## A table of band gap and effective hole mass for crystals of two elements

All values in the table are calculated results: the band gap and effective hole mass of 12 crystals of two elements, obtained with LDA in FLEUR. The geometries were relaxed first, using PBE, and then kept fixed for these calculations.

| crystal | structure | band gap (eV) | hole mass (mₑ) |
|---|---|---|---|
| Si7Ge | P-4m2 | 0.46 | 0.197 |
| BAs | zinc blende | 1.15 | 0.228 |
| AlP | zinc blende | 1.49 | 0.332 |
| GaN | zinc blende | 1.55 | 0.335 |
| SnC7 | P-43m | 1.40 | 0.373 |
| SiC7 | P-43m | 2.60 | 0.419 |
| Cu2O | Pn-3m | 0.46 | 0.427 |
| AlN | zinc blende | 3.22 | 0.657 |
| CaO | rock salt | 3.49 | 0.828 |
| MgO | wurtzite | 3.30 | 0.970 |
| BaO | rock salt | 2.03 | 1.048 |
| SiO2 | rutile | 5.08 | 1.253 |

The effective hole mass ranges from 0.197 mₑ for Si7Ge up to 1.253 mₑ for SiO2. When we compare the effective hole mass with the band gap, we see that a larger effective hole mass usually comes with a larger band gap.

This does not hold for Cu2O and AlP, though: the effective hole mass of Cu2O is larger (0.427 mₑ compared with 0.332 mₑ), yet its band gap is smaller than that of AlP (0.46 eV compared with 1.49 eV). BaO and AlN also break the pattern: BaO has the larger effective hole mass (1.048 mₑ against 0.657 mₑ), yet its band gap of 2.03 eV is smaller than the 3.22 eV of AlN. The 5 crystals that contain oxygen have a mean effective hole mass of 0.905 mₑ, compared with 0.363 mₑ for the others. If we only looked at the effective hole mass, SiC7 and Cu2O would seem alike (0.419 mₑ and 0.427 mₑ), but the band gap separates them clearly (2.60 eV against 0.46 eV).